Using VASP 6.6.1 at the OFR2 level, I obtained the Fermi velocity and density of 7 crystals of two elements, as listed below.

```
crystal             mean Fermi velocity (×10⁵ m/s)  density (g/cm³)
TiAl3 (Cu3Au type)                           5.212            3.488
BaSi2 (CdI2 type)                            5.414            4.295
Fe3Pt (Cu3Au type)                           3.097           11.939
VAu3 (Cu3Au type)                            3.073           15.940
HfS (NiAs type)                              5.186           10.516
BiTe (P6_3/mmc)                              4.644            6.990
CdSe (rock salt)                             3.587            7.083
```

The Fermi velocity is highest for BaSi2, with 5.414 ×10⁵ m/s, and lowest for VAu3, with 3.073 ×10⁵ m/s. In most cases, the crystal with the higher density has the lower Fermi velocity.

The tendency does not hold for BaSi2 and TiAl3: although the density of BaSi2 (4.295 g/cm³) is higher than that of TiAl3 (3.488 g/cm³), the Fermi velocity of BaSi2 (5.414 ×10⁵ m/s) is higher than that of TiAl3 (5.212 ×10⁵ m/s). The density is nearly the same for BiTe and CdSe (6.990 g/cm³ and 7.083 g/cm³), yet their Fermi velocities differ clearly: 4.644 ×10⁵ m/s and 3.587 ×10⁵ m/s.